## Calculated density, transverse speed of sound, Young's modulus and elastic constant C11 for crystals of three elements

For each of 13 crystals of three elements, the table gives the density, transverse speed of sound, Young's modulus and elastic constant C11 as calculated with LDA in GPAW.

```
crystal                    density (g/cm³)  transverse speed of sound (km/s)  Young's modulus (GPa)  C11 (GPa)
HfTiN2 (P4/mmm)                     10.293                               4.3                    475      555.1
HfNbN2 (P4/mmm)                     11.634                               3.8                    424      528.4
MoSiGe (I4mm)                        7.890                               4.6                    387      372.1
BaGeO3 (cubic perovskite)            7.313                               4.2                    316      307.8
VSiGe (I4mm)                         6.392                               4.5                    313      261.1
TiCoP (half-Heusler)                 5.966                               4.4                    296      355.9
Mg3ZnO4 (Pm-3m)                      4.617                               5.1                    294      314.1
TiBeSi (P6_3/mmc)                    3.891                               5.4                    274      331.9
ZrCoP (half-Heusler)                 6.873                               3.7                    247      340.6
TiNiGe (half-Heusler)                7.007                               3.7                    244      286.4
YPtSb (half-Heusler)                 9.947                               2.4                    144      189.1
Al2AsP (P-4m2)                       3.131                               3.8                    113      151.1
LiAlTe2 (R-3m)                       5.228                               2.4                     75      105.3
```

Of all the entries, HfTiN2 has the highest Young's modulus, at 475 GPa. The lowest Young's modulus, 75 GPa, is found for LiAlTe2. Where the elastic constant C11 is higher, the Young's modulus is mostly higher too.

Compare ZrCoP with VSiGe: the elastic constant C11 is 340.6 GPa against 261.1 GPa, so higher for ZrCoP, while the Young's modulus of ZrCoP is lower, 247 GPa against 313 GPa. Similarly, TiCoP has a higher elastic constant C11 than BaGeO3, at 355.9 GPa compared with 307.8 GPa, while its Young's modulus is lower, at 296 GPa compared with 316 GPa.